**Density and mean nearest-neighbour distance for a set of crystals of space group R3m that contain nitrogen**

For 9 crystals of space group R3m that contain nitrogen, the density and mean nearest-neighbour distance were calculated with CHGNet 0.3.0, using the chgnet package. The values are collected below. The mean atomic mass needs no calculation of the crystal. It is fixed by the chemical formula.

```
crystal      density (g/cm³)  mean atomic mass (u)  mean nearest-neighbour distance (Å)
Sc2GaInN4                4.8                  41.3                                 2.06
Ga2AsN                   5.5                  57.1                                 2.12
ZrMoSiN                  6.8                  57.3                                 2.30
AlIn3N4                  6.1                  53.4                                 2.07
GaInN2                   6.4                  53.1                                 2.01
InAlN2                   5.3                  42.5                                 1.97
ZrTaSiN                  8.9                  78.6                                 2.34
Sc2Al3In2N7              5.6                  35.6                                 2.16
Al2B3N5                  3.4                  15.6                                 1.62
```

Of the crystals in the table, ZrTaSiN has the highest density, 8.9 g/cm³, and Al2B3N5 the lowest, 3.4 g/cm³. Sorting by density roughly sorts by mean atomic mass as well, in the same direction. GaInN2 and Ga2AsN go the other way. Although the density of GaInN2 is higher (6.4 g/cm³ versus 5.5 g/cm³), its mean atomic mass of 53.1 u is lower than the 57.1 u found for Ga2AsN. Compared with GaInN2, the crystal Ga2AsN is less dense despite its heavier atoms. The explanation lies in the volume per atom, 17.36 Å³ for Ga2AsN and 13.84 Å³ for GaInN2. Density divides the mean atomic mass by this volume, so the roomier packing gives the lower value. Averaged over the 4 crystals that contain aluminium, the density is 5.1 g/cm³. Over the rest it is 6.5 g/cm³.

A calculation of this type cannot show that a crystal can be made. Several of the crystals here are so far only on paper.